Table of mean nearest-neighbour distance and surface energy for films with (100) faces

The table listed the mean nearest-neighbour distance and surface energy of 13 films with (100) faces, calculated with PET-OMAD-S in UPET 0.3.1.

| crystal | crystal structure | film | mean nearest-neighbour distance (Å) | surface energy (J/m²) |
|---|---|---|---|---|
| Ti3Nb(100) | I4/mmm | 5.9 Å | 2.661 | 1.765 |
| NiIrSi2(100) | Pmn2_1 | 3.5 Å | 2.230 | 2.020 |
| SnSiO4(100) | P-42_1m | 4.5 Å | 1.695 | 0.583 |
| Zr3Ga2(100) | P4/mbm | 3.6 Å | 2.807 | 2.132 |
| ReMo2(100) | Fmmm | 4.7 Å | 2.562 | 3.634 |
| YCuAsP(100) | P4/nmm | 7.6 Å | 2.468 | 1.282 |
| Na2LiCo3O6(100) | C2/m | 6.3 Å | 1.950 | 0.861 |
| CuAu3Sn4(100) | C2/m | 16.1 Å | 2.665 | 0.956 |
| HfO2(100) | P2_1/c | 10.0 Å | 2.021 | 1.772 |
| ScTaB2(100) | Pmn2_1 | 7.8 Å | 2.061 | 2.923 |
| RuWO4(100) | Cmmm | 3.4 Å | 1.923 | 2.052 |
| BaMgSi(100) | P4/nmm | 9.2 Å | 2.902 | 0.733 |
| Ti2VMoN2(100) | Imm2 | 6.0 Å | 1.971 | 2.061 |

No clear relation between the mean nearest-neighbour distance and the surface energy appeared in this table. BaMgSi(100) showed the largest mean nearest-neighbour distance in the table (2.902 Å), while the smallest mean nearest-neighbour distance, 1.695 Å, was found for SnSiO4(100).